The table holds calculated minimum direct gaps. It covers 12 crystals that contain lead. The calculations used TASK in GPAW. The atomic positions and cells were relaxed with PBEsol before this step. The mean atomic mass is not a calculated result. It follows from the formula.

| crystal | mean atomic mass (u) | minimum direct gap (eV) |
|---|---|---|
| GePb2S3 (P-3m1) | 97.2 | 0.80 |
| HfTiSnPbO6 (F-43m) | 64.8 | 3.10 |
| Zr2SnPbO6 (P4/mmm) | 60.4 | 3.26 |
| TiPb2O4 (I4/mmm) | 75.2 | 2.10 |
| PbF2 (fluorite) | 81.7 | 6.44 |
| PbTe (rock salt) | 167.4 | 1.58 |
| ZrSnPb2O6 (P4/mmm) | 72.0 | 3.83 |
| PbBr2 (Pnma) | 122.3 | 4.69 |
| Pb2TeSe (P3m1) | 155.2 | 1.80 |
| ZrTiPb2O6 (P4mm) | 64.9 | 3.87 |
| PbCl2 (fluorite) | 92.7 | 5.73 |
| Si4PbC5 (I-4m2) | 38.0 | 1.48 |

The mean atomic mass does not predict the minimum direct gap here. No clear tendency is visible.